**Band gaps of crystals that contain oxygen**

Calculations with r2SCAN+rVV10 in VASP were carried out for 12 crystals that contain oxygen, and the resulting band gaps are collected in the table. Prior to these calculations, the geometries were relaxed using another method, PBE+D3(BJ). Unlike the other columns, the mean atomic mass is taken from the formula rather than from the calculations.

| crystal | structure | mean atomic mass (u) | band gap (eV) |
|---|---|---|---|
| Ca2FeClO3 | P4/nmm | 31.3 | 0.00 |
| RbNaI2O8 | R3m | 40.9 | 2.98 |
| TaMo2SbO11 | R3m | 44.7 | 3.28 |
| ZrTaGe2O8 | Pmm2 | 45.5 | 0.00 |
| ZrHfNb2O8 | Pmm2 | 48.6 | 0.00 |
| Nb2PbSb2O9 | I4/mmm | 55.8 | 1.47 |
| Sn5O6 | P2_1/c | 62.7 | 1.76 |
| SnO | Cmc2_1 | 67.4 | 1.47 |
| Y2TeSeO | R3m | 80.1 | 0.70 |
| LuScI2O2 | P4mm | 84.3 | 2.43 |
| AgBiO2 | P4mm | 87.2 | 0.25 |
| SnPbO2 | P4/nmm | 89.5 | 0.65 |

The values of mean atomic mass show no clear dependence on band gap here.